## Table of change in volume per atom and distance to the site's neighbours for antimony-doped crystals that contain tin

Here we collect 9 antimony-doped crystals that contain tin. For each, the change in volume per atom and distance to the site's neighbours were calculated with LDA, using CP2K.

```
crystal      crystal structure                      defect  change in volume (%)  mean distance to neighbours (Å)
SiGe3Sn2                  P3m1  Sb-doped, cell of 24 atoms                   2.4                            2.704
MoSnSe2S2                 P3m1  Sb-doped, cell of 24 atoms                   3.6                            2.797
Ge4Sn                      R3m  Sb-doped, cell of 30 atoms                   0.8                            2.613
Si4GeSn3                 P-43m  Sb-doped, cell of 32 atoms                   1.7                            2.621
Ge7Sn                     P3m1  Sb-doped, cell of 32 atoms                   2.1                            2.639
SiGeSn2                   P3m1  Sb-doped, cell of 32 atoms                   2.1                            2.788
Si3Ge3Sn2C2                R3m  Sb-doped, cell of 30 atoms                   0.6                            2.197
GeSn                      P3m1  Sb-doped, cell of 24 atoms                   1.0                            2.786
Si3Ge6SnPb2               P31m  Sb-doped, cell of 36 atoms                   0.4                            2.600
```

Sb-doped MoSnSe2S2 has the largest distance to the site's neighbours of the table, 2.797 Å. At the other end is Sb-doped Si3Ge3Sn2C2, with 2.197 Å. Crystals with a larger distance to the site's neighbours mostly have a larger change in volume per atom as well, although this is a tendency rather than a strict rule.

Not every pair follows this. Although Sb-doped GeSn has a larger distance to the site's neighbours than Sb-doped Ge7Sn (2.786 Å against 2.639 Å), its change in volume per atom is smaller (1.0 % against 2.1 %). Although Sb-doped MoSnSe2S2 and Sb-doped GeSn share nearly the same distance to the site's neighbours, 2.797 Å and 2.786 Å, they differ clearly in change in volume per atom, which is 3.6 % for Sb-doped MoSnSe2S2 and 1.0 % for Sb-doped GeSn.